Results for crystals that contain tantalum: Fermi velocity and density of states near the Fermi level

We calculated Fermi velocity and density of states near the Fermi level for 9 crystals that contain tantalum. The runs used LDA (VWN) in FLEUR MaX-R8.1. Results are in the table. The crystal structures were relaxed beforehand with r2SCAN. Unlike the other columns, mean atomic mass is not a calculated value. It is set by the formula.

```
crystal	mean atomic mass (u)	mean Fermi velocity (×10⁵ m/s)	DOS within 0.2 eV of the Fermi level (states/eV per atom)
TiTaW2 (Pmmm)	149.1	4.42	1.25
TaW (R-3m)	182.4	4.95	1.15
TaVW2 (Pmmm)	149.9	5.05	0.89
TaW (Cmmm)	182.4	6.65	0.73
TaW2Mo (Pmmm)	161.1	7.55	0.42
TaC (rock salt)	96.5	9.40	0.32
ZrTaCN (R3m)	74.5	7.32	0.31
TaNbCN (R3m)	75.0	7.71	0.29
HfTaC2 (P-6m2)	95.9	6.07	0.29
```

Grouped by whether they contain carbon: mean density of states near the Fermi level is 0.30 states/eV per atom for the 4 that do and 0.89 states/eV per atom for those that do not. In most cases, a higher mean atomic mass goes with a higher density of states near the Fermi level. An exception: TaW (Cmmm) has a higher mean atomic mass than TiTaW2 (182.4 u, 149.1 u), but a lower density of states near the Fermi level (0.73 states/eV per atom, 1.25 states/eV per atom).